### Layer spacing, density of states near the Fermi level and mean nearest-neighbour distance of sheets that contain sulfur

For 7 sheets that contain sulfur we now have layer spacing, density of states near the Fermi level and mean nearest-neighbour distance, calculated at the LDA level in CP2K. They are all in the table.

| crystal | form | layer spacing (Å) | DOS within 0.2 eV of the Fermi level (states/eV per atom) | mean nearest-neighbour distance (Å) |
|---|---|---|---|---|
| MoSnS4 | 2 layers | 5.561 | 0.33 | 2.42 |
| ZrSnS4 | 2 layers | 5.649 | 0.13 | 2.53 |
| VS2 | 2 layers | 5.779 | 0.70 | 2.31 |
| VMoS4 | 2 layers | 5.835 | 0.51 | 2.33 |
| SiSnTe2S2 | 3 layers | 6.249 | 0.34 | 2.49 |
| MoSO | 2 layers | 7.742 | 0.47 | 2.23 |
| GeSb2S4 | parallel, S over a deeper S | 12.139 | 0.10 | 2.63 |

VS2 comes out with the highest density of states near the Fermi level, 0.70 states/eV per atom. The lowest density of states near the Fermi level belongs to GeSb2S4, at 0.10 states/eV per atom. On the whole, crystals with a larger mean nearest-neighbour distance have a lower density of states near the Fermi level, though not every pair follows this. Not every pair follows it. For VS2 the mean nearest-neighbour distance is 2.31 Å and for MoSO it is 2.23 Å, but the density of states near the Fermi level of VS2 (0.70 states/eV per atom) is higher than that of MoSO (0.47 states/eV per atom). If we group the 3 crystals that contain tin on their own, their density of states near the Fermi level averages 0.27 states/eV per atom. The others average 0.45 states/eV per atom.